The table lists the mean nearest-neighbour distance, formation energy and maximum zone-centre phonon frequency without LO shift of 8 crystals of four elements, calculated with PET-OMat-S in UPET.

| crystal | structure | mean nearest-neighbour distance (Å) | formation energy (eV/atom) | max. phonon at Γ, no LO shift (cm⁻¹) |
|---|---|---|---|---|
| TaNb3Sb2As2 | Cm | 2.68 | −0.35 | 270 |
| ZrMoCN | P3m1 | 2.20 | −0.75 | 705 |
| Hf2VMoN4 | P4mm | 2.09 | −1.20 | 643 |
| TaGaGeC | P3m1 | 2.19 | 0.54 | 815 |
| LaTaZn2N4 | I-4m2 | 2.18 | −0.52 | 623 |
| YSc2AlN4 | I-4m2 | 2.19 | −1.54 | 615 |
| HfTiPb2S6 | Amm2 | 2.43 | −0.94 | 389 |
| Pd4PtRuSi6 | I-42m | 2.46 | −0.20 | 434 |

For most crystals, the higher the maximum zone-centre phonon frequency without LO shift, the smaller the mean nearest-neighbour distance. Compare ZrMoCN and LaTaZn2N4. With 705 cm⁻¹, the maximum zone-centre phonon frequency without LO shift of ZrMoCN is higher than the 623 cm⁻¹ of LaTaZn2N4, yet its mean nearest-neighbour distance, 2.20 Å, is larger than 2.18 Å. The tendency likewise fails for TaGaGeC and Hf2VMoN4. With 815 cm⁻¹ against 643 cm⁻¹, TaGaGeC has the higher maximum zone-centre phonon frequency without LO shift, while its mean nearest-neighbour distance (2.19 Å) is larger than that of Hf2VMoN4 (2.09 Å). Splitting the table by whether the crystals contain nitrogen gives a mean maximum zone-centre phonon frequency without LO shift of 646 cm⁻¹ for those 4 and 477 cm⁻¹ for the others.